Table: maximum zone-centre phonon frequency without LO shift and longitudinal speed of sound of crystals with the half-Heusler structure that contain arsenic

This table holds the calculated maximum zone-centre phonon frequency without LO shift and longitudinal speed of sound of 11 crystals with the half-Heusler structure that contain arsenic. The calculations were done in Quantum ESPRESSO at the PBEsol level.

```
crystal  max. phonon at Γ, no LO shift (cm⁻¹)  longitudinal speed of sound (km/s)
MgNiAs                                    289                                5.33
TiRhAs                                    257                                5.79
TiIrAs                                    254                                5.15
NbRuAs                                    248                                5.84
TaRuAs                                    247                                5.13
ScPdAs                                    234                                5.15
ZrRhAs                                    227                                5.52
HfRhAs                                    214                                4.78
MnPtAs                                    205                                3.99
HfIrAs                                    179                                4.41
NaSrAs                                    168                                4.02
```

On the whole, a higher maximum zone-centre phonon frequency without LO shift tends to come with a higher longitudinal speed of sound. This does not hold for MgNiAs and NbRuAs. The maximum zone-centre phonon frequency without LO shift of MgNiAs is higher (289 cm⁻¹ against 248 cm⁻¹), but its longitudinal speed of sound of 5.33 km/s is lower than the 5.84 km/s of NbRuAs.